Listed below are the defect formation energy and outward shift of the neighbours of 12 hafnium vacancies, each of them calculated at the SevenNet-l3i5 level with SevenNet.

```
crystal    crystal structure                                                                 defect  defect formation energy (eV)  mean outward shift of neighbours (Å)
ZrHf2TiO8                 Pm                             Hf vacancy (site 1 of 2), cell of 23 atoms                        15.719                                  0.21
BaHfSO2                 P4mm                                           Hf vacancy, cell of 29 atoms                        12.800                                  0.40
HfTiC2                  R-3m                                           Hf vacancy, cell of 27 atoms                         7.468                                  0.10
HfSiC2                  P3m1                             Hf vacancy (site 3 of 3), cell of 35 atoms                         7.149                                  0.16
Hf4C3N                 Pm-3m                     Hf vacancy (next to 4 C and 2 N), cell of 31 atoms                         6.979                                  0.10
HfO2                P4_2/nmc                                           Hf vacancy, cell of 23 atoms                         5.977                                  0.12
HfNbCN                P4/mmm  Hf vacancy, +1.5% biaxial strain in the (001) plane, cell of 31 atoms                         4.161                                  0.07
HfMo2            cubic Laves                                           Hf vacancy, cell of 23 atoms                         3.688                                 -0.03
Hf4CN3                  Cmmm                     Hf vacancy (next to 2 C and 4 N), cell of 31 atoms                         3.355                                  0.12
HfTiSi4                 F222                                           Hf vacancy, cell of 35 atoms                         3.247                                 -0.13
MgZrHf2                 Pmm2                             Hf vacancy (site 3 of 4), cell of 23 atoms                         1.895                                 -0.02
Zr4Hf                  P-6m2                                           Hf vacancy, cell of 39 atoms                         1.274                                  0.00
```

Of all the crystals listed, the Hf vacancy in BaHfSO2 shows the largest outward shift of the neighbours (0.40 Å), while the smallest outward shift of the neighbours belongs to the Hf vacancy in HfTiSi4 (-0.13 Å). The outward shift of the neighbours and the defect formation energy broadly move together in this set, so that crystals with a larger outward shift of the neighbours mostly show a higher defect formation energy as well. The comparison between the Hf vacancy in HfO2 and the Hf vacancy in HfTiC2 does not fit this picture. The outward shift of the neighbours of the Hf vacancy in HfO2 is 0.12 Å, larger than the 0.10 Å of the Hf vacancy in HfTiC2, but the defect formation energy of the Hf vacancy in HfO2 is lower, at 5.977 eV compared with 7.468 eV. Here the defects carry no charge, and their energies are defined with respect to atoms exchanged with the pure elements.